Maximum atomic spin moment and density of states near the Fermi level in a set of manganese-doped crystals

For 11 manganese-doped crystals, the maximum atomic spin moment and density of states near the Fermi level were calculated with HSE06 using the unnamed code. The results are collected in the following table. The geometries were not optimized with the present method. They had been relaxed with r2SCAN in advance.

| crystal | crystal structure | defect | max. spin moment of an atom (μB) | DOS within 0.4 eV of the Fermi level (states/eV per atom) |
|---|---|---|---|---|
| MoSi2 | I4/mmm | Mn-doped, cell of 27 atoms | 2.1 | 0.078 |
| Ba4LaRu3O12 | C2/m | Mn-doped, cell of 40 atoms | 2.6 | 0.070 |
| BaRu2O6 | P-31m | Mn-doped, cell of 27 atoms | 2.7 | 0.186 |
| Ti8C5 | R-3m | Mn-doped, cell of 26 atoms | 3.6 | 0.334 |
| Ti2NbSi2 | P4/mbm | Mn-doped, cell of 30 atoms | 3.8 | 0.370 |
| Ti3NbAl2N2 | P3m1 | Mn-doped, cell of 32 atoms | 3.9 | 0.312 |
| ScB2 | P6/mmm | Mn-doped, cell of 24 atoms | 4.0 | 0.195 |
| BaFeO3 | P6_3/mmc | Mn-doped, cell of 30 atoms | 4.1 | 0.099 |
| TiS | WC type | Mn-doped, cell of 36 atoms | 4.2 | 0.178 |
| TiAlCu2 | Heusler | Mn-doped, cell of 32 atoms | 4.2 | 0.261 |
| CuAsS | Pnma | Mn-doped, cell of 24 atoms | 4.4 | 0.084 |

For the crystals considered here, the density of states near the Fermi level and the maximum atomic spin moment vary largely independently of each other. Of all crystals listed, Mn-doped Ti2NbSi2 shows the highest density of states near the Fermi level (0.370 states/eV per atom). At the other end of the range stands Mn-doped Ba4LaRu3O12, with 0.070 states/eV per atom. Taken as a group, the 5 crystals that contain titanium have a mean density of states near the Fermi level of 0.291 states/eV per atom, against 0.119 states/eV per atom for the rest of the table.